# Calculated density, formation energy and volume per atom of crystals that contain indium

For 8 crystals that contain indium, the density, formation energy and volume per atom listed here were calculated with PET-OMat-S, using UPET 0.3.1. The mean atomic mass in the table is not a result of the calculations but follows from the formula.

| crystal | structure | density (g/cm³) | formation energy (eV/atom) | mean atomic mass (u) | volume per atom (Å³) |
|---|---|---|---|---|---|
| InAlN2 | P3m1 | 5.321 | -0.594 | 42.45 | 13.249 |
| Al2In4P3N3 | Cm | 4.811 | -0.213 | 54.02 | 18.644 |
| InAgSi | I4mm | 7.000 | 0.286 | 83.59 | 19.829 |
| In3Ag5 | Amm2 | 9.225 | -0.033 | 110.48 | 19.886 |
| AlIn3P4 | Cm | 4.130 | -0.315 | 61.92 | 24.896 |
| SrIn2Pt | Cmcm | 8.451 | -0.677 | 128.09 | 25.167 |
| In7Sb4P3 | Imm2 | 5.136 | -0.123 | 98.84 | 31.956 |
| Al2GaIn5Te8 | C2 | 5.479 | -0.336 | 107.41 | 32.553 |

In general, a higher mean atomic mass goes together with a higher density, though not in every case. For AlIn3P4, the mean atomic mass of 61.92 u exceeds the 42.45 u of InAlN2, yet its density is lower, 4.130 g/cm³ against 5.321 g/cm³, contrary to the trend. The lower density of AlIn3P4 compared with InAlN2 comes from its larger volume per atom, 24.896 Å³ against 13.249 Å³, which more than offsets its heavier atoms. On average, the density is 4.935 g/cm³ for the 4 crystals that contain aluminium, against 7.453 g/cm³ for the rest. With 9.225 g/cm³, In3Ag5 has the highest density in the table, and AlIn3P4 has the lowest, at 4.130 g/cm³.